### Table of calculated substitution energy, change in volume per atom and density of states near the Fermi level: hafnium-doped crystals

The table collects the calculated substitution energy, change in volume per atom and density of states near the Fermi level of 19 hafnium-doped crystals, obtained with PBEsol as implemented in VASP 6.6.1.

```
crystal     crystal structure                      defect  substitution energy (eV)  change in volume (%)  DOS within 0.4 eV of the Fermi level (states/eV per atom)
YIr2Si2                P4/nmm  Hf-doped, cell of 30 atoms                       1.1                -0.975                                                      0.449
TaWMo2                Heusler  Hf-doped, cell of 32 atoms                       0.5                 0.785                                                      0.513
TaV2              cubic Laves  Hf-doped, cell of 24 atoms                       0.5                 0.838                                                      1.370
TiWC                     P3m1  Hf-doped, cell of 27 atoms                       0.3                 1.432                                                      0.446
ZrCo2Si2               I4/mmm  Hf-doped, cell of 25 atoms                       0.3                -0.299                                                      0.564
Ti3Pt                   Pm-3n  Hf-doped, cell of 32 atoms                       0.2                 1.001                                                      1.125
TiAl3                    C2/m  Hf-doped, cell of 24 atoms                       0.2                 1.447                                                      0.576
ZrTiSi2Ge2                 P2  Hf-doped, cell of 24 atoms                       0.2                -0.368                                                      0.347
ZrTiH4                   C2/m  Hf-doped, cell of 24 atoms                       0.1                -0.762                                                      0.331
ZrAg                     R-3m  Hf-doped, cell of 32 atoms                       0.1                -0.058                                                      0.912
Zr2InN               P6_3/mmc  Hf-doped, cell of 32 atoms                       0.1                -0.243                                                      0.395
ZrTiMoSi6                  P2  Hf-doped, cell of 36 atoms                       0.1                -0.260                                                      0.298
TiTaC2                 P4/mmm  Hf-doped, cell of 32 atoms                       0.0                 1.244                                                      0.294
Sc9ZrIn2               P4/mmm  Hf-doped, cell of 24 atoms                       0.0                -0.405                                                      1.352
TiTaAl2                  Pmmm  Hf-doped, cell of 32 atoms                      -0.1                 0.765                                                      0.665
Ti7Nb3Si6               P-62m  Hf-doped, cell of 32 atoms                      -0.2                 0.784                                                      0.774
ScCo3B2                P6/mmm  Hf-doped, cell of 36 atoms                      -0.3                -0.093                                                      0.578
TaNbCo4                 F-43m  Hf-doped, cell of 24 atoms                      -0.4                 0.758                                                      1.419
IrO2                   rutile  Hf-doped, cell of 24 atoms                      -7.2                 2.326                                                      0.445
```

Values of the change in volume per atom range from -0.975 % for Hf-doped YIr2Si2 to 2.326 % for Hf-doped IrO2. For the crystals considered here, change in volume per atom and substitution energy vary largely independently of each other. A mean change in volume per atom of -0.342 % is obtained for the 7 crystals that contain zirconium, and one of 0.859 % for the rest.

The defect energies are stated for neutral defects, with atoms exchanged with the pure elements.